Calculated electron affinity and band gap for films that contain germanium

The table below lists the electron affinity and band gap of 13 films that contain germanium, calculated with HSE06@PBE in GPAW 26.7.0. Each crystal structure was first relaxed with r2SCAN, and the calculations were then performed on the relaxed structures.

```
crystal          crystal structure             film  electron affinity (eV)  band gap (eV)
GeSnTeSe(11-20)                R3m            6.3 Å                   4.048            1.0
Si2GeC5(010)                    Cm            6.0 Å                   4.458            1.1
CdGeP2(110)                  I-42d            6.1 Å                   4.555            1.3
SiGe3(010)                    Imm2  6.5 Å, H-capped                   3.305            1.5
Si3Ge(11-20)                   R3m  7.8 Å, H-capped                   3.179            1.8
SiGe5(100)                   I-4m2  6.0 Å, H-capped                   2.819            2.1
GeO2(001)                   rutile            4.3 Å                   5.962            2.3
SiGe2Sn(110)                 I-42d  4.2 Å, H-capped                   2.722            2.6
Si3Ge2(001)                   C2/m  5.4 Å, H-capped                   2.749            3.0
GeSnO4(001)                 I4_1/a            5.4 Å                   5.996            3.1
ZrSiGe2O8(010)                Cmmm            9.6 Å                   4.381            3.8
Al4GeO8(001)                  C2/m           15.2 Å                   3.946            3.9
ZrGeO4(001)                 I4_1/a            7.9 Å                   2.971            5.8
```

GeSnO4(001) has the largest electron affinity in the table, at 5.996 eV, whereas the smallest electron affinity belongs to SiGe2Sn(110), at 2.722 eV. In this table there is no clear relation between the electron affinity and the band gap. Compare Si2GeC5(010) and ZrSiGe2O8(010). Their electron affinities are close, 4.458 eV and 4.381 eV, yet their band gaps are not: 1.1 eV for Si2GeC5(010) against 3.8 eV for ZrSiGe2O8(010).